**Table of maximum zone-centre phonon frequency without LO shift, volume per atom, minimum optical phonon frequency and formation energy for crystals that contain chlorine**

The following table gives maximum zone-centre phonon frequency without LO shift, volume per atom, minimum optical phonon frequency and formation energy for 10 crystals that contain chlorine. Each value is a calculated one. The method is PBEsol, and the program is VASP.

```
crystal,structure,"max. phonon at Γ, no LO shift (cm⁻¹)",volume per atom (Å³),min. optical phonon at Γ (cm⁻¹),formation energy (eV/atom)
Sn2NCl,P-4m2,437,21.04,-47.2,-0.112
Cd2PCl,P3m1,298,27.19,27.7,-0.326
CsClO3,P2_1/m,928,22.05,28.8,-0.865
Cu3AgCl4,P-43m,244,20.10,29.8,-0.403
BaCl2,Pnma,205,28.21,32.4,-2.634
Mg3H2Cl4,I4/mmm,1673,21.41,47.4,-1.200
Li2BrCl,P3m1,374,22.25,54.5,-1.755
Na3BrCl2,P-3m1,227,23.22,72.4,-1.779
La2Br3Cl3,P-6,231,27.78,77.3,-2.350
SrCaPCl,P4/mmm,251,26.17,91.2,-1.611
```

In most cases, a higher formation energy comes with a smaller volume per atom. Cd2PCl and Mg3H2Cl4 go against this trend. Cd2PCl has the higher formation energy of the two, -0.326 eV/atom against -1.200 eV/atom. Yet its volume per atom is larger: 27.19 Å³ against 21.41 Å³. BaCl2 has the largest volume per atom in the table, 28.21 Å³. Cu3AgCl4 has the smallest, 20.10 Å³.

The table lists imaginary frequencies as negative numbers. Any such mode means the structure is not stable as given.